This brief covers 7 crystals of space group Cc that contain phosphorus. The lattice parameter c, mean nearest-neighbour distance and band gap in the table come from my LDA calculations in CP2K.

```
crystal  c (Å)  mean nearest-neighbour distance (Å)  band gap (eV)
Al4As3P  6.832                                2.395           1.43
Al3AsP2  6.728                                2.364           1.43
Al3BP4   6.307                                2.152           0.98
Si5GeP8  6.953                                2.232           0.50
AlIn2P3  7.726                                2.403           1.38
ZnSnSbP  7.182                                2.448           0.35
Al3GaP4  6.642                                2.347           1.46
```

Of all entries, AlIn2P3 shows the largest lattice parameter c, 7.726 Å. At the other end is Al3BP4, with 6.307 Å. Crystals with a larger lattice parameter c mostly have a larger mean nearest-neighbour distance as well, though not in every case. I note an exception in Si5GeP8 and Al3AsP2. The lattice parameter c is 6.953 Å for Si5GeP8 and 6.728 Å for Al3AsP2, and the mean nearest-neighbour distance is 2.232 Å and 2.364 Å, so the mean nearest-neighbour distance of Si5GeP8 is smaller.